**Defect formation energy and maximum shift of a host atom computed for point defects in crystals that contain aluminium**

We calculate the defect formation energy and maximum shift of a host atom of 10 point defects in crystals that contain aluminium with SevenNet-l3i5+D3(BJ) in SevenNet, and the following table reports the results.

```
crystal      crystal structure                                                                               defect  defect formation energy (eV)  max. shift of a host atom (Å)
AlCl3                     C2/m  Cl vacancy (site 2 of 2), +2.4% biaxial strain in the (001) plane, cell of 31 atoms                          2.56                          0.429
Al4GaSb2As3                R3m                                                    Al interstitial, cell of 31 atoms                          1.76                          0.160
LiAlO2                    R-3m                                                         Li vacancy, cell of 63 atoms                          4.52                          0.075
AlCuO2                P6_3/mmc                                                     F interstitial, cell of 33 atoms                         −0.95                          0.258
AlH3                      Pnnm                                           Al vacancy (site 1 of 2), cell of 47 atoms                          2.46                          3.363
Al2InN3                     Cm                                            N vacancy (site 5 of 6), cell of 35 atoms                          4.59                          0.468
Al2SbAs                     Cm                                           Sb vacancy (site 1 of 2), cell of 31 atoms                          2.69                          0.742
GaAlN2                    P3m1                                           Ga vacancy (site 1 of 2), cell of 31 atoms                          7.63                          0.200
InAlN2                    P3m1                                                         Al vacancy, cell of 35 atoms                          8.91                          0.386
Al2AsP                   P-4m2                                                   As-on-P antisite, cell of 32 atoms                          0.29                          0.079
```

The maximum shift of a host atom spans a range from 0.075 Å for the Li vacancy in LiAlO2 to 3.363 Å for the Al vacancy in AlH3. The defect formation energy does not follow the maximum shift of a host atom in any evident way here.